The following table gives maximum gap near the Fermi level, maximum shift of a host atom and outward shift of the neighbours for 6 point defects in crystals that contain carbon. The values were obtained with PBEsol, as implemented in Quantum ESPRESSO.

| crystal | crystal structure | defect | max. gap near the Fermi level (eV) | max. shift of a host atom (Å) | mean outward shift of neighbours (Å) |
|---|---|---|---|---|---|
| GeC3 | P-4m2 | C vacancy (next to 2 C), cell of 31 atoms | 0.29 | 0.3 | 0.323 |
| VAlC2 | P6_3mc | C vacancy (next to 3 Al and 1 V), cell of 31 atoms | 0.30 | 0.8 | 0.195 |
| SnC | wurtzite | C vacancy, cell of 35 atoms | 0.38 | 0.1 | -0.078 |
| SiC | P6_3mc | C-on-Si antisite (site 1 of 3), cell of 48 atoms | 1.40 | 0.2 | -0.194 |
| Si2CSO | Cc | C vacancy, cell of 29 atoms | 1.91 | 0.6 | -0.144 |
| Si5SnC6 | P31m | C-on-Si antisite (site 2 of 2), cell of 36 atoms | 2.18 | 0.2 | -0.222 |

The largest maximum gap near the Fermi level belongs to the C-on-Si antisite in Si5SnC6 (2.18 eV). The smallest belongs to the C vacancy in GeC3 (0.29 eV). As a tendency, the maximum gap near the Fermi level is smaller for the crystals with a larger outward shift of the neighbours. The tendency fails for the C vacancy in Si2CSO and the C-on-Si antisite in SiC. Although the C vacancy in Si2CSO has the larger outward shift of the neighbours, -0.144 Å against -0.194 Å, its maximum gap near the Fermi level of 1.91 eV is larger than the 1.40 eV of the C-on-Si antisite in SiC. A mean maximum gap near the Fermi level of 1.83 eV is found for the 3 crystals that contain silicon, against 0.32 eV for the remaining ones.